Calculations with LDA, performed in VASP, provide the net spin moments per atom of the 6 crystals of space group P4/mmm that contain nitrogen gathered in the following table. The crystal structures entering these calculations had been relaxed with PBEsol in a prior step. The column for mean atomic mass is derived from the chemical formula rather than from the calculations.

| crystal | net moment per atom (μB) | mean atomic mass (u) |
|---|---|---|
| Fe2Ni2N | 1.08 | 48.62 |
| Mn6In2CN | 0.70 | 58.53 |
| ZrCrCN | 0.58 | 42.31 |
| TiCrN2 | 0.55 | 31.97 |
| TiInCo2N | 0.38 | 58.91 |
| Ni2Cu2N | 0.02 | 51.70 |

Of all entries, Fe2Ni2N shows the largest net spin moment per atom and Ni2Cu2N the smallest. The mean atomic mass does not follow the net spin moment per atom in any recognizable way across these crystals.